For 14 crystals that contain cadmium, the table reports shear modulus, mean nearest-neighbour distance and maximum zone-centre phonon frequency without LO shift. All entries come from SevenNet-0 calculations run in SevenNet.

| crystal | structure | shear modulus (GPa) | mean nearest-neighbour distance (Å) | max. phonon at Γ, no LO shift (cm⁻¹) |
|---|---|---|---|---|
| Cd3PbSe4 | R3m | 8.80 | 2.718 | 175.88 |
| Al4Cd | R-3m | 12.34 | 2.852 | 261.90 |
| CaMg2CdSe4 | Cm | 12.93 | 2.638 | 258.03 |
| MnCdSe2 | I-42d | 13.99 | 2.593 | 210.23 |
| CsCdF3 | cubic perovskite | 23.33 | 2.473 | 325.45 |
| In2Cd3O6 | R3m | 24.03 | 2.194 | 513.73 |
| MgZnCd2O4 | R3m | 26.94 | 2.052 | 549.30 |
| Mn2CdO4 | I4_1/a | 33.56 | 2.006 | 604.06 |
| MgZn2CdO4 | P-42m | 33.86 | 2.036 | 493.00 |
| Mg3CdCu4O8 | Amm2 | 38.07 | 2.000 | 556.90 |
| Ca3CdCu2O6 | P2/m | 46.48 | 2.078 | 757.41 |
| HfCdN2 | P3m1 | 48.44 | 2.183 | 577.58 |
| CdCo2Si | P4/mmm | 56.90 | 2.449 | 290.32 |
| Mg4ZnCdO6 | P-3m1 | 67.95 | 2.154 | 584.26 |

Al4Cd has the largest mean nearest-neighbour distance in the table, at 2.852 Å, and Mg3CdCu4O8 the smallest, at 2.000 Å. Across the table, mean nearest-neighbour distance mostly falls as maximum zone-centre phonon frequency without LO shift increases, so a higher maximum zone-centre phonon frequency without LO shift tends to mean a smaller mean nearest-neighbour distance. For Ca3CdCu2O6 (maximum zone-centre phonon frequency without LO shift 757.41 cm⁻¹, mean nearest-neighbour distance 2.078 Å) and Mg3CdCu4O8 (maximum zone-centre phonon frequency without LO shift 556.90 cm⁻¹, mean nearest-neighbour distance 2.000 Å), the tendency fails: the higher maximum zone-centre phonon frequency without LO shift belongs to Ca3CdCu2O6, yet its mean nearest-neighbour distance is larger.